Using VASP 6.6.1 with PBEsol, the heat capacity at 300 K and formation energy were calculated for each of 13 crystals with the half-Heusler structure, and the table records the results.

| crystal | isobaric heat capacity at 300 K (J/(K·mol of atoms)) | formation energy (eV/atom) |
|---|---|---|
| YPtSb | 24.40 | −1.2348 |
| NbCoSb | 24.86 | 0.5181 |
| TiPtSn | 23.69 | −0.8601 |
| TiPtGe | 23.31 | −0.8967 |
| LiAlSn | 22.98 | −0.1975 |
| TiPtSi | 22.38 | −0.9891 |
| ZrNiGe | 23.32 | −0.8448 |
| LuZnSn | 25.48 | −0.3443 |
| LiGaGe | 23.17 | −0.2909 |
| NbFeAs | 22.62 | −0.6015 |
| ScAgSn | 24.34 | −0.4950 |
| YPtBi | 24.61 | −1.0549 |
| CdAgSb | 25.47 | 0.0066 |

Knowing the formation energy of a crystal in this set did not tell us much about its heat capacity at 300 K.